For each of 11 crystals of space group Pm-3n, the table shows the lattice parameter a, density and formation energy. These are calculated values (PBE, VASP 6.6.1).

```
crystal  a (Å)  density (g/cm³)  formation energy (eV/atom)
VGe3     5.097             6.74                        0.21
V3Ge     4.765             6.92                       -0.34
NbGe3    5.177             7.44                        0.15
ZnPd3O4  5.748             7.84                       -0.57
Nb3Ga    5.178             8.34                       -0.19
Mn3Ga    4.519             8.44                        0.00
TaGe3    5.180             9.53                        0.24
V3Pt     4.811            10.38                       -0.44
Nb3Ir    5.160            11.39                       -0.44
Ta3Sn    5.323            14.57                       -0.03
ReW3     5.022            19.34                        0.02
```

The lattice parameter a is largest for ZnPd3O4 (5.748 Å) and smallest for Mn3Ga (4.519 Å). Sorting by lattice parameter a leaves the density scattered without a visible pattern. Along VGe3 5.097 Å, NbGe3 5.177 Å, TaGe3 5.180 Å, where only one element changes down its group, the lattice parameter a climbs step by step.